For 14 crystals of space group I-4 that contain oxygen, we collect here the effective hole mass, minimum direct gap and formation energy as obtained from PBEsol calculations carried out in VASP.

```json
[
  {"crystal": "Zr2HfSiO8", "hole mass (mₑ)": 2.0, "minimum direct gap (eV)": 4.225, "formation energy (eV/atom)": -3.4018},
  {"crystal": "LaHf2TaO8", "hole mass (mₑ)": 2.2, "minimum direct gap (eV)": 3.929, "formation energy (eV/atom)": -3.3963},
  {"crystal": "ZrHfTi2O8", "hole mass (mₑ)": 1.7, "minimum direct gap (eV)": 3.311, "formation energy (eV/atom)": -3.3764},
  {"crystal": "LaScNb2O8", "hole mass (mₑ)": 1.7, "minimum direct gap (eV)": 3.560, "formation energy (eV/atom)": -3.1663},
  {"crystal": "Hf2SiGeO8", "hole mass (mₑ)": 1.4, "minimum direct gap (eV)": 4.653, "formation energy (eV/atom)": -3.0028},
  {"crystal": "LaScAlInO6", "hole mass (mₑ)": 1.1, "minimum direct gap (eV)": 1.890, "formation energy (eV/atom)": -2.9020},
  {"crystal": "MgZrHfPbO6", "hole mass (mₑ)": 0.9, "minimum direct gap (eV)": 3.120, "formation energy (eV/atom)": -2.7995},
  {"crystal": "BaSrW2O8", "hole mass (mₑ)": 2.6, "minimum direct gap (eV)": 4.439, "formation energy (eV/atom)": -2.6836},
  {"crystal": "YV2InO8", "hole mass (mₑ)": 2.2, "minimum direct gap (eV)": 2.041, "formation energy (eV/atom)": -2.5837},
  {"crystal": "MgZn4O5", "hole mass (mₑ)": 0.6, "minimum direct gap (eV)": 1.104, "formation energy (eV/atom)": -1.7279},
  {"crystal": "VBi2AsO8", "hole mass (mₑ)": 1.2, "minimum direct gap (eV)": 2.288, "formation energy (eV/atom)": -1.7211},
  {"crystal": "Cd4SiGeO8", "hole mass (mₑ)": 1.8, "minimum direct gap (eV)": 1.350, "formation energy (eV/atom)": -1.6348},
  {"crystal": "Cd4SiSnO8", "hole mass (mₑ)": 2.6, "minimum direct gap (eV)": 0.964, "formation energy (eV/atom)": -1.5317},
  {"crystal": "NaLaAu4O8", "hole mass (mₑ)": 3.8, "minimum direct gap (eV)": 1.632, "formation energy (eV/atom)": -1.0961}
]
```

Among these crystals, NaLaAu4O8 has the largest effective hole mass, at 3.8 mₑ, while MgZn4O5 has the smallest, at 0.6 mₑ. Within this table, the effective hole mass and the formation energy show no clear relation to each other.